Surface energy and mean nearest-neighbour distance of films that contain nitrogen

For each of 10 films that contain nitrogen, surface energy and mean nearest-neighbour distance are given. These were obtained with CHGNet 0.3.0, run in the chgnet package.

| crystal | crystal structure | film | surface energy (J/m²) | mean nearest-neighbour distance (Å) |
|---|---|---|---|---|
| CaCd2C3N6(010) | C2/m | 16.0 Å | 0.23 | 1.519 |
| Si3N4(0001) | P6_3/m | 7.3 Å | 2.26 | 1.692 |
| InAlN2(11-20) | R3m | 4.9 Å | 0.95 | 1.910 |
| AlIn3N4(11-20) | P3m1 | 8.6 Å | 0.68 | 2.037 |
| ZrTi4N5(001) | I4/m | 4.3 Å | 0.81 | 2.044 |
| ZrRuN2(11-20) | R-3m | 9.9 Å | 0.35 | 2.076 |
| Sc4AlInN6(010) | C2/m | 9.4 Å | 1.25 | 2.100 |
| Ta2N(10-10) | P-31m | 18.2 Å | 1.62 | 2.135 |
| NbN(10-10) | NiAs type | 12.8 Å | 0.75 | 2.183 |
| Al2In2P3N(11-20) | P3m1 | 9.6 Å | 0.36 | 2.289 |

No clear relation between the surface energy and the mean nearest-neighbour distance is seen in this table. At 2.26 J/m², the surface energy of Si3N4(0001) is the highest in the table. The lowest is that of CaCd2C3N6(010), at 0.23 J/m².